# Data set of sheets that contain oxygen: ionisation energy, electron affinity and minimum direct gap

Here you will find 7 sheets that contain oxygen, each with its ionisation energy, electron affinity and minimum direct gap. None of these values are measured. They come from LDA calculations run in GPAW 26.7.0. The atomic positions and cell shapes were taken from a prior relaxation with r2SCAN+D3(BJ).

| crystal | form | ionisation energy (eV) | electron affinity (eV) | minimum direct gap (eV) |
|---|---|---|---|---|
| CaH2O2 | 3 layers | 5.1 | 1.1 | 3.98 |
| ZnCdH4O4 | single layer | 4.3 | 2.1 | 2.19 |
| Hg4TeSO8 | single layer | 7.1 | 4.9 | 2.23 |
| PbO | 3 layers | 5.0 | 2.9 | 2.45 |
| PtO2 | 4 layers | 7.4 | 6.1 | 1.89 |
| MgH2O2 | single layer | 4.6 | 1.3 | 3.32 |
| AlHO2 | 4 layers | 5.9 | 0.7 | 5.12 |

The electron affinity and the minimum direct gap mostly move in opposite directions: a larger electron affinity usually comes with a smaller minimum direct gap. Compare Hg4TeSO8 with ZnCdH4O4. Although Hg4TeSO8 has the larger electron affinity (4.9 eV, against 2.1 eV), its minimum direct gap of 2.23 eV is larger than the 2.19 eV of ZnCdH4O4. AlHO2 has the largest minimum direct gap in the table, at 5.12 eV. The smallest minimum direct gap belongs to PtO2, at 1.89 eV.